We calculated the transverse speed of sound and elastic constant C44 of 17 crystals that contain palladium with EAM. The calculations used LAMMPS. The table gives the results.

| crystal | transverse speed of sound (km/s) | C44 (GPa) |
|---|---|---|
| Fe2PdPt (P4/mmm) | 2.049 | 91.03 |
| Fe5Pd (P-3m1) | 2.177 | 37.39 |
| Pd5Mo (P-62m) | 1.827 | 27.60 |
| Co3Pd (P-6m2) | 2.431 | 52.88 |
| AlPd3 (Cu3Au type) | 2.137 | 59.71 |
| Pd7W (Fm-3m) | 1.773 | 64.94 |
| Fe2Pd (P-6m2) | 2.148 | 36.09 |
| Ni3Pd (R-3m) | 2.479 | 51.30 |
| Co3Ni2Pd5 (P3m1) | 2.266 | 44.40 |
| Co4Ag3Pd (R-3m) | 2.349 | 48.67 |
| Zr2FePd3 (R-3m) | 2.544 | 50.80 |
| Ni3Pd (P-6m2) | 2.386 | 42.23 |
| CoNiPd4 (P4/nmm) | 2.248 | 82.41 |
| Fe3Pd4Pt (P4/mmm) | 2.253 | 90.80 |
| Co6PdPt (P4/mmm) | 2.256 | 89.86 |
| Fe4Pd3 (R-3m) | 2.260 | 43.82 |
| FeNi2Pd (I4/mmm) | 2.264 | 82.80 |

The elastic constant C44 is highest for Fe2PdPt, at 91.03 GPa, and lowest for Pd5Mo, at 27.60 GPa. Here, knowing the transverse speed of sound says little about the elastic constant C44. Co3Ni2Pd5 and Co6PdPt have nearly the same transverse speed of sound, 2.266 km/s and 2.256 km/s. Their elastic constants C44 differ clearly: 44.40 GPa and 89.86 GPa.